We calculated the change in volume per atom and distance to the site's neighbours of 7 point defects in crystals that contain tungsten with rev-vdW-DF2 in CP2K 2026.2. The table collects the results.

```json
[
  {"crystal": "WMoSi3Ge", "crystal structure": "P4mm", "defect": "8.33% Zn, +2% biaxial strain in the (001) plane", "change in volume (%)": 0.9, "mean distance to neighbours (Å)": 2.701},
  {"crystal": "TiWTe4", "crystal structure": "P-6m2", "defect": "6.25% Bi", "change in volume (%)": 0.1, "mean distance to neighbours (Å)": 3.053},
  {"crystal": "NbWTe2S2", "crystal structure": "P-6m2", "defect": "25% P", "change in volume (%)": -0.8, "mean distance to neighbours (Å)": 2.455},
  {"crystal": "W2Se3S", "crystal structure": "P3m1", "defect": "12.5% Bi", "change in volume (%)": 4.9, "mean distance to neighbours (Å)": 2.781},
  {"crystal": "WAsI", "crystal structure": "Pm", "defect": "25% Nb", "change in volume (%)": 2.9, "mean distance to neighbours (Å)": 2.862},
  {"crystal": "W2Te3Se", "crystal structure": "Pm", "defect": "25% Nb", "change in volume (%)": 0.6, "mean distance to neighbours (Å)": 2.861},
  {"crystal": "TaW3Se8", "crystal structure": "Pmm2", "defect": "12.5% Bi", "change in volume (%)": 4.7, "mean distance to neighbours (Å)": 3.035}
]
```

TiWTe4 with 6.25% Bi has the largest distance to the site's neighbours in the table (3.053 Å), and NbWTe2S2 with 25% P has the smallest distance to the site's neighbours (2.455 Å). The change in volume per atom and the distance to the site's neighbours show no clear relation in this table.